Formation energies in a set of crystals that contain lanthanum

I used Quantum ESPRESSO with PBEsol to calculate the formation energies of 10 crystals that contain lanthanum, and the table lists the results. The mean atomic mass in the table is not a result of the calculations but follows from the chemical formula.

\begin{tabular}{lrrr}
\hline
crystal & structure & formation energy (eV/atom) & mean atomic mass (u) \\
\hline
La3ZnTl2 & P-3m1 & -0.377 & 148 \\
Ca3La3Sn2 & Pmmm & -0.442 & 97 \\
La4Mn3FeSi4 & Pmm2 & -0.535 & 74 \\
La2NbCrGe6 & P-3m1 & -0.581 & 86 \\
La2Au4HgGe & R-3m & -0.582 & 167 \\
La2FeCoSi2 & P-4m2 & -0.680 & 75 \\
RbLaPb2O6 & P4/mmm & -1.609 & 73 \\
NaLaSn2O6 & I-42m & -2.171 & 50 \\
La4GaAgO8 & C2/m & -2.703 & 62 \\
La2Ti3PdO10 & I-4m2 & -2.927 & 43 \\
\hline
\end{tabular}

The formation energy ranges from −2.927 eV/atom for La2Ti3PdO10 to −0.377 eV/atom for La3ZnTl2. Where one crystal has a higher formation energy than another, its mean atomic mass is in most cases higher too. Compared with La2Au4HgGe, Ca3La3Sn2 has a higher formation energy, −0.442 eV/atom against −0.582 eV/atom. Its mean atomic mass, however, is lower: 97 u for Ca3La3Sn2 and 167 u for La2Au4HgGe.